### Calculated volume per atom, band gap and density for crystals that contain oxygen

For 7 crystals that contain oxygen, the volume per atom, band gap and density were calculated with PBE+D3(BJ) in VASP and collected in the table below. The mean atomic mass listed for each crystal followed from its formula and was not computed.

| crystal | structure | mean atomic mass (u) | volume per atom (Å³) | band gap (eV) | density (g/cm³) |
|---|---|---|---|---|---|
| W2Se3O3 | Cmm2 | 82 | 25.37 | 0.0 | 5.34 |
| MgCdO2 | P-4m2 | 42 | 14.06 | 1.1 | 4.98 |
| Au2Hg2O5 | P-3m1 | 97 | 13.54 | 0.0 | 11.92 |
| VWMo2SO7 | Cm | 48 | 12.19 | 0.0 | 6.48 |
| MgZnO2 | Pm | 30 | 11.99 | 1.7 | 4.21 |
| MnO2 | P-3m1 | 29 | 10.92 | 0.9 | 4.41 |
| MgZnO2 | R-3m | 30 | 9.61 | 2.6 | 5.25 |

A larger band gap mostly went together with a lower mean atomic mass. Compared with MnO2, MgZnO2 (Pm) had a larger band gap, 1.7 eV against 0.9 eV, but a higher mean atomic mass, 30 u against 29 u, contrary to the tendency. Divided into the 3 crystals that contain magnesium and the remaining ones, the table gave mean values of band gap of 1.8 eV and 0.2 eV.